**The bulk modulus, minimum optical phonon frequency, density and elastic constant C13 of crystals that contain aluminium, as calculated**

For 13 crystals that contain aluminium, I calculated the bulk modulus, minimum optical phonon frequency, density and elastic constant C13 with PET-OMat-S in UPET, and the results are in the table below.

```
crystal,structure,bulk modulus (GPa),min. optical phonon at Γ (cm⁻¹),density (g/cm³),C13 (GPa)
Al8Ge5B,R-3m,61,23,3.4,42
Al2Ni7Ge2,P-6m2,158,28,7.5,76
ZnAl4As4Se,R3m,64,46,3.9,31
Al6PtRh4Ir,P4/mmm,193,48,9.7,183
AlGaBiP,P3m1,48,49,5.3,24
SrAlGaS4,P4/nbm,34,55,3.1,15
Mn3ZnAl5Cu3,P4mm,127,64,5.8,108
Ce2AlCo2As,P4mm,58,73,7.0,35
Y3Sc2Al2N7,R3m,178,74,5.0,80
Al4CuPt3,R3,166,80,10.8,127
AlCuPd2,I4/mmm,158,112,9.0,142
TaAlSiC,R3m,160,154,7.7,92
AlFe2Co,P4/mmm,155,185,6.9,122
```

The highest elastic constant C13 belongs to Al6PtRh4Ir (183 GPa), while SrAlGaS4 has the lowest (15 GPa). On the whole, the bulk modulus rises with the elastic constant C13 in this table. AlCuPd2 and Y3Sc2Al2N7 go the other way. The elastic constant C13 is 142 GPa for AlCuPd2 and 80 GPa for Y3Sc2Al2N7, so higher for AlCuPd2, but the bulk modulus of AlCuPd2 is lower, 158 GPa against 178 GPa. Another case is Mn3ZnAl5Cu3, which has a higher elastic constant C13 than Al2Ni7Ge2 (108 GPa vs. 76 GPa) and still ends up with a lower bulk modulus: 127 GPa, compared with 158 GPa for Al2Ni7Ge2. Taking the 3 crystals that contain copper, the mean elastic constant C13 is 126 GPa, against 70 GPa for the rest.